**Lattice parameter a, Young's modulus and elastic constant C44 of crystals with the spinel structure that contain oxygen**

For 6 crystals with the spinel structure that contain oxygen, the table gives the lattice parameter a, Young's modulus and elastic constant C44 as calculated with SevenNet-0+D3(BJ) in SevenNet 0.13.0.

```
crystal	a (Å)	Young's modulus (GPa)	C44 (GPa)
In2CdO4	9.271	105.89	51
CdAl2O4	8.417	149.06	90
HfZn2O4	8.710	116.83	60
Zn2PbO4	8.896	82.46	56
Ga2CdO4	8.693	131.66	78
Sc2CdO4	9.029	134.26	64
```

On the whole, the lattice parameter a is smaller where the elastic constant C44 is higher. Compare Sc2CdO4 with HfZn2O4. The elastic constant C44 of Sc2CdO4 is higher (64 GPa against 60 GPa), while its lattice parameter a is larger (9.029 Å against 8.710 Å). The lattice parameter a ranges from 8.417 Å for CdAl2O4 to 9.271 Å for In2CdO4.